**Worked example: the density and volume per atom of crystals of two elements**

Here we look at 9 crystals of two elements. Their density and volume per atom, as listed below, are results of calculations with PBE, performed in the unnamed code. The mean atomic mass is included for comparison. It is fixed by the formula and is not a computed result.

| crystal | structure | mean atomic mass (u) | density (g/cm³) | volume per atom (Å³) |
|---|---|---|---|---|
| OsO3 | Im-3m | 59.56 | 10.99 | 8.99 |
| YSi | rock salt | 58.50 | 3.95 | 24.61 |
| GaMo | Fd-3m | 82.84 | 8.95 | 15.37 |
| TiSn2 | I4/mmm | 95.10 | 7.35 | 21.50 |
| NbW2 | P6/mmm | 153.53 | 14.83 | 17.19 |
| HgO | zinc blende | 108.29 | 9.71 | 18.53 |
| Hf2C5 | Pmmm | 59.58 | 9.16 | 10.79 |
| AuAs3 | I4/mmm | 105.43 | 8.91 | 19.65 |
| MoS | zinc blende | 64.00 | 5.60 | 18.97 |

Of the crystals in the table, YSi has the largest volume per atom, 24.61 Å³, and OsO3 has the smallest, 8.99 Å³. Broadly speaking, the density decreases as the volume per atom increases in this set, so that a larger volume per atom generally means a lower density.

The trend does not hold for NbW2 and Hf2C5. Although the volume per atom of NbW2 is larger (17.19 Å³ compared with 10.79 Å³), its density of 14.83 g/cm³ is higher than the 9.16 g/cm³ of Hf2C5. Although each atom of NbW2 takes up more room than each atom of Hf2C5, NbW2 has the higher density. This follows from the mean atomic masses: 153.53 u for NbW2 against 59.58 u for Hf2C5. Density equals mean atomic mass divided by volume per atom, and here the larger mass outweighs the larger volume. HgO and GaMo likewise do not follow the pattern. Of the two, HgO has the larger volume per atom (18.53 Å³, compared with 15.37 Å³ for GaMo). Its density, however, is higher, with 9.71 g/cm³ for HgO and 8.95 g/cm³ for GaMo. The comparison of HgO and GaMo shows that a larger volume per atom does not always mean a lower density. The mean atomic mass of HgO is 108.29 u, while that of GaMo is 82.84 u. Dividing mass by volume per atom, we find that the heavier atoms of HgO give it the higher density. With PBE, calculated volumes are usually a little larger than measured ones, which makes the densities slightly too low.